For 14 films that contain selenium, I ran PBEsol calculations in VASP 6.6.1 and collected the band gap and electron affinity in the table below.

```
crystal            crystal structure                     film  band gap (eV)  electron affinity (eV)
TeSe5(100)                        C2                   21.1 Å           0.45                   5.033
ZnCdHg4Se6(010)                   Cm                   12.8 Å           0.51                   4.911
Ag2Se(100)                P2_12_12_1                    6.7 Å           0.46                   4.710
Sc2GeTe3Se(100)                 Imm2                   14.3 Å           0.35                   4.340
Zn3Hg2SeS4(11-20)                  –   8 Å, Se at the surface           1.48                   4.291
TlBiTeSe(11-20)                  R3m                    6.5 Å           0.25                   4.165
Cd2SeS(11-20)                   P3m1                    6.3 Å           1.89                   4.068
Pb2SeS(110)                     P4mm                    9.2 Å           0.72                   3.741
MgZn2Se3(11-20)                 P3m1                    6.1 Å           2.16                   3.604
Cd4HgTe4Se(100)                 Imm2                    4.5 Å           1.80                   3.575
Cd2TeSe(11-20)                  P3m1                    4.5 Å           2.20                   3.520
Be4CdSe2S3(11-20)                R3m                    7.2 Å           2.70                   3.361
Mg2Si2SeO5(100)                    –  12 Å, Se at the surface           0.68                   3.280
Zn5Te3Se2(11-20)                 R3m                    4.2 Å           2.38                   3.126
```

Zn5Te3Se2(11-20) sits at the low end with an electron affinity of 3.126 eV, and TeSe5(100) at the high end with 5.033 eV. The electron affinity and the band gap tend to move in opposite directions in this table. Compare ZnCdHg4Se6(010) with TlBiTeSe(11-20): at 4.911 eV against 4.165 eV, the electron affinity of ZnCdHg4Se6(010) is larger, while its band gap of 0.51 eV is larger than the 0.25 eV of TlBiTeSe(11-20).